## Computed values for films with (11-20) faces that contain phosphorus: ionisation energy, band gap and electron affinity

Here we have 11 films with (11-20) faces that contain phosphorus. For each one the table gives the ionisation energy, band gap and electron affinity. These are calculated values, from PBE runs in CP2K. Keep in mind where the structures come from. They were relaxed earlier with PBEsol.

```
crystal           crystal structure   film  ionisation energy (eV)  band gap (eV)  electron affinity (eV)
AlGaInP3(11-20)                P3m1  4.0 Å                   5.714            2.0                    3.70
B2PN(11-20)                     R3m  5.8 Å                   5.382            1.2                    4.21
In3AsP2(11-20)                 P3m1  6.3 Å                   5.132            0.6                    4.58
LiCrPBr(11-20)                 P3m1  5.3 Å                   4.751            0.4                    4.39
Al3As2P(11-20)                 P3m1  4.0 Å                   5.923            2.1                    3.87
CaCuP(11-20)               P6_3/mmc  8.0 Å                   3.674            0.8                    2.89
Al2GaInP4(11-20)                R3m  5.9 Å                   5.616            0.5                    5.07
AlBP2(11-20)                    R3m  8.8 Å                   5.069            0.4                    4.64
Al2SbP(11-20)                  P3m1  8.2 Å                   5.191            1.3                    3.91
AlGaPN(11-20)                  P3m1  7.0 Å                   5.415            1.1                    4.27
ScAl2P3(11-20)                P-6m2  3.6 Å                   5.248            0.5                    4.71
```

Now compare electron affinity and band gap. Crystals with a larger electron affinity mostly have a smaller band gap. This is a tendency, not a strict rule. Not every pair follows the trend. For Al2SbP(11-20) the electron affinity is 3.91 eV and the band gap is 1.3 eV. For CaCuP(11-20) they are 2.89 eV and 0.8 eV. So Al2SbP(11-20) has the larger electron affinity, but its band gap is larger.